Calculated electron affinity, layer spacing, energy above the bulk and minimum direct gap for sheets that contain oxygen

For 6 sheets that contain oxygen, the electron affinity, layer spacing, energy above the bulk and minimum direct gap were calculated with vdW-DF-cx using SIESTA 5.4.2, and the results are given below.

```
crystal      form  electron affinity (eV)  layer spacing (Å)  energy above the bulk (J/m²)  minimum direct gap (eV)
SnO      3 layers                    3.66               4.79                           0.6                    1.841
CaH2O2   2 layers                    0.81               4.75                           0.5                    4.066
ScHO2    2 layers                    1.15               6.34                           1.0                    4.534
LaIO     2 layers                    3.23               8.97                           0.3                    3.305
MoO3     2 layers                    6.86               7.08                           0.4                    2.402
ZrMo2O8  2 layers                    5.68               5.77                           0.5                    3.085
```

The minimum direct gap of ScHO2, 4.534 eV, is the largest value in the table, and that of SnO, 1.841 eV, is the smallest. The electron affinity and the minimum direct gap tend to move in opposite directions: a larger electron affinity usually goes with a smaller minimum direct gap. Compared with CaH2O2, ScHO2 has a larger electron affinity (1.15 eV against 0.81 eV) but a larger minimum direct gap (4.534 eV against 4.066 eV), which runs against the trend.